### Computed band gap, volume per atom and density for crystals that contain potassium

Listed here are 8 crystals that contain potassium together with their band gap, volume per atom and density. All values were obtained from LDA calculations carried out in SIESTA.

| crystal | structure | band gap (eV) | volume per atom (Å³) | density (g/cm³) |
|---|---|---|---|---|
| KInO2 | R-3m | 0.560 | 16.52 | 4.67 |
| CsK3Ag4F12 | P422 | 0.000 | 15.47 | 4.88 |
| K2Te | antifluorite | 2.202 | 41.56 | 2.74 |
| KC | Immm | 3.340 | 24.08 | 1.76 |
| KLiS | P4/nmm | 3.292 | 20.08 | 2.15 |
| KBaInP2 | P-4m2 | 0.000 | 35.72 | 3.28 |
| K2ZnCdAs2 | P-6m2 | 0.000 | 26.41 | 4.25 |
| KCo2SbAs | I4mm | 0.000 | 19.59 | 6.00 |

There is a general tendency for the density to be lower when the band gap is larger. The tendency does not hold for KInO2 and KBaInP2: KInO2 has the larger band gap of the two, 0.560 eV against 0.000 eV, but its density, 4.67 g/cm³, is higher than that of KBaInP2, 3.28 g/cm³. As is usual for LDA, volumes come out a little below measured values and densities a little above.